Band gap and ionisation energy of films that contain oxygen

Each row of the table is one of 7 films that contain oxygen, and the columns give the band gap and ionisation energy. These numbers were not measured but calculated, with PBEsol+U in VASP. The atomic positions and cell shapes come from an earlier relaxation with PBE.

| crystal | crystal structure | film | band gap (eV) | ionisation energy (eV) |
|---|---|---|---|---|
| TiWO4(001) | P2_1/c | 9.9 Å | 0.3 | 4.96 |
| MgZnO2(110) | P4/mmm | 4.3 Å | 1.9 | 5.26 |
| TiO2(001) | I4_1/amd | 12.1 Å | 1.7 | 6.16 |
| TiSnO4(100) | I-4m2 | 5.8 Å | 2.2 | 6.42 |
| ZnSn2O5(001) | Cmcm | 10.4 Å | 0.7 | 6.68 |
| TiSiO4(100) | Cmmm | 9.4 Å | 1.1 | 7.56 |
| VAlO4(100) | I-4m2 | 7.4 Å | 1.6 | 7.96 |

The crystal with the highest ionisation energy is VAlO4(100) (7.96 eV), and the one with the lowest ionisation energy is TiWO4(001) (4.96 eV). In this table, the band gap and the ionisation energy do not seem to be related in any clear way.